The table lists the distance to the site's neighbours, density of states near the Fermi level and substitution energy of 11 molybdenum-doped crystals, calculated with r2SCAN in the unnamed code.

```
crystal      crystal structure                                                              defect  mean distance to neighbours (Å)  DOS within 0.4 eV of the Fermi level (states/eV per atom)  substitution energy (eV)
TiCr2              cubic Laves                                          Mo-doped, cell of 24 atoms                            2.482                                                      0.616                       0.1
HfTi3                   P4/mmm                                          Mo-doped, cell of 32 atoms                            2.980                                                      1.526                       0.2
V2N3                     P-3m1                                          Mo-doped, cell of 35 atoms                            2.069                                                      0.453                       1.2
Ti3Ta3Al2C4              P-3m1                                          Mo-doped, cell of 48 atoms                            2.222                                                      0.294                       1.3
TaNb4N5                  P-6m2                                          Mo-doped, cell of 40 atoms                            2.210                                                      0.080                       1.4
NbB2                    P6/mmm                                          Mo-doped, cell of 24 atoms                            2.431                                                      0.316                       1.4
Ta2VB6                    R-3m                                          Mo-doped, cell of 36 atoms                            2.425                                                      0.387                       1.4
Ti3In3Ir2                P-62m                                          Mo-doped, cell of 24 atoms                            2.893                                                      0.460                       1.8
ZrHfC2                    R-3m  Mo-doped, +1% biaxial strain in the (0001) plane, cell of 32 atoms                            2.285                                                      0.189                       2.3
Hf2CN                     C2/m                                          Mo-doped, cell of 32 atoms                            2.324                                                      0.198                       2.9
ZrN                  rock salt                                          Mo-doped, cell of 32 atoms                            2.311                                                      0.316                       3.3
```

On the whole, the density of states near the Fermi level is higher where the distance to the site's neighbours is larger. Against this tendency, Mo-doped Hf2CN has a larger distance to the site's neighbours than Mo-doped V2N3 (2.324 Å against 2.069 Å) and still a lower density of states near the Fermi level (0.198 states/eV per atom against 0.453 states/eV per atom).

Here the defects are treated as neutral, with their energies given for exchange of atoms with the pure elements.